**Films that contain chlorine: calculated minimum direct gap and electron affinity**

The minimum direct gap and electron affinity of 9 films that contain chlorine are tabulated below. I obtained them from calculations with PBEsol, carried out in GPAW.

\begin{tabular}{lrrrr}
\hline
crystal & crystal structure & film & minimum direct gap (eV) & electron affinity (eV) \\
\hline
KCl(001) & rock salt & 12.5 Å & 5.040 & 1.2 \\
RbCl(001) & rock salt & 6.5 Å & 4.816 & 1.2 \\
RbKCl2(11-20) & R-3m & 9.0 Å & 4.374 & 1.4 \\
BaCSNCl(010) & P2\_1/m & 11.4 Å & 3.948 & 1.7 \\
KTlCl2(10-10) & P-3m1 & 11.2 Å & 3.573 & 2.5 \\
Li2HCl(11-20) & R-3m & 5.0 Å & 3.242 & 1.8 \\
Na3Ag2Cl5(001) & – & 14 Å, Ag at the surface & 2.943 & 4.2 \\
CuCl(10-10) & wurtzite & 9.7 Å & 1.237 & 4.2 \\
PbHCl(11-20) & P6\_3/mmc & 7.8 Å & 0.844 & 3.6 \\
\hline
\end{tabular}

In general, a larger electron affinity goes with a smaller minimum direct gap in this set, with some exceptions. I find that Na3Ag2Cl5(001) and PbHCl(11-20) break the tendency. Na3Ag2Cl5(001) has the larger electron affinity (4.2 eV to 3.6 eV), while its minimum direct gap, 2.943 eV, is larger than that of PbHCl(11-20), 0.844 eV. Taking only the 3 crystals that contain potassium, I get a mean electron affinity of 1.7 eV, compared with 2.8 eV for all other entries.